Using SIESTA and AM05, we determined the mean nearest-neighbour distance and Debye temperature of 7 crystals of two elements. The table summarizes these results.

```
crystal	mean nearest-neighbour distance (Å)	elastic Debye temperature (K)
CsAu (CsCl type)	3.636	110.1
KH (rock salt)	2.848	307.2
FeCo (CsCl type)	2.421	525.4
Nb2O5 (C2/m)	1.866	347.4
AlNi (CsCl type)	2.478	530.2
PbS (rock salt)	2.978	227.8
LiGa (Fd-3m)	2.679	375.1
```

The calculations placed AlNi at the top of the range in Debye temperature, with 530.2 K, and CsAu at the bottom, with 110.1 K. In general, a higher Debye temperature went together with a smaller mean nearest-neighbour distance, although not in every case. Against this tendency, the Debye temperature of AlNi (530.2 K) exceeded that of Nb2O5 (347.4 K), while the mean nearest-neighbour distance of AlNi, at 2.478 Å, was larger than that of Nb2O5, at 1.866 Å.